# Crystals that contain germanium: minimum direct gaps

The table gives minimum direct gaps of 9 crystals that contain germanium. These are calculated values, obtained with LDA in CP2K. All geometries come from a prior relaxation with PBEsol. Note on the mass column: it is taken from the formula and was not calculated.

\begin{tabular}{lrrr}
\hline
crystal & structure & minimum direct gap (eV) & mean atomic mass (u) \\
\hline
CrAg6GeS8 & Pm & 0.54 & 64 \\
In2Cd3GeO8 & Cm & 0.41 & 55 \\
GeSe2 & Fdd2 & 1.38 & 77 \\
Ge3N4 & P31c & 2.42 & 39 \\
Si5GeN8 & Pm & 4.18 & 23 \\
Ge2PbTe2Se & P1 & 0.60 & 114 \\
Zn3In2GeO8 & Cm & 0.91 & 45 \\
Ge3N4 & Fd-3m & 2.07 & 39 \\
Ge3Sn3N8 & Pm & 0.93 & 49 \\
\hline
\end{tabular}

The trend is negative. Crystals whose minimum direct gap is larger usually show a lower mean atomic mass. GeSe2 and In2Cd3GeO8 do not fit. With 1.38 eV against 0.41 eV, GeSe2 has the larger minimum direct gap. Its mean atomic mass, 77 u, is nonetheless higher than that of In2Cd3GeO8, 55 u.